**Maximum gap near the Fermi level and maximum atomic spin moment for a set of point defects in crystals that contain hafnium**

This table records the maximum gap near the Fermi level and maximum atomic spin moment calculated for 12 point defects in crystals that contain hafnium. Quantum ESPRESSO 7.5 was used with PBEsol throughout.

| crystal | crystal structure | defect | max. gap near the Fermi level (eV) | max. spin moment of an atom (μB) |
|---|---|---|---|---|
| Hf3TiO8 | I-42m | H interstitial, cell of 25 atoms | 3.4 | 0.394 |
| HfSnO4 | Cmmm | Sn vacancy, +3% biaxial strain in the (001) plane, cell of 23 atoms | 2.5 | 0.681 |
| HfSiO4 | F-43m | B-doped, cell of 24 atoms | 4.5 | 0.141 |
| Hf3N4 | Fd-3m | close pair of Al dopants, cell of 28 atoms | 1.3 | 0.001 |
| ZrHf2TiO8 | Pm | 6.25% N | 1.6 | 0.436 |
| HfSi2SnO8 | I-4m2 | Sb-doped, cell of 36 atoms | 1.2 | 0.208 |
| BaSrHf2O6 | Cmmm | 16.7% N | 2.4 | 0.584 |
| HfTiO4 | P-42_1m | Hf vacancy, cell of 23 atoms | 2.3 | 0.726 |
| ZrHfTi2O8 | Cmm2 | 12.5% P | 0.6 | 0.343 |
| HfWO5 | Cc | Ta-doped, cell of 28 atoms | 2.4 | 0.255 |
| HfTi2VO8 | P2/m | O interstitial, cell of 25 atoms | 1.1 | 0.744 |
| ZrHfGe2O8 | I-4m2 | Al-doped, cell of 36 atoms | 4.0 | 0.130 |

Within this table, no clear connection was found between the maximum gap near the Fermi level of a crystal and its maximum atomic spin moment. The largest maximum atomic spin moment in the table, 0.744 μB, was found for the O interstitial in HfTi2VO8. The smallest, 0.001 μB, was found for Hf3N4 (close pair of Al dopants).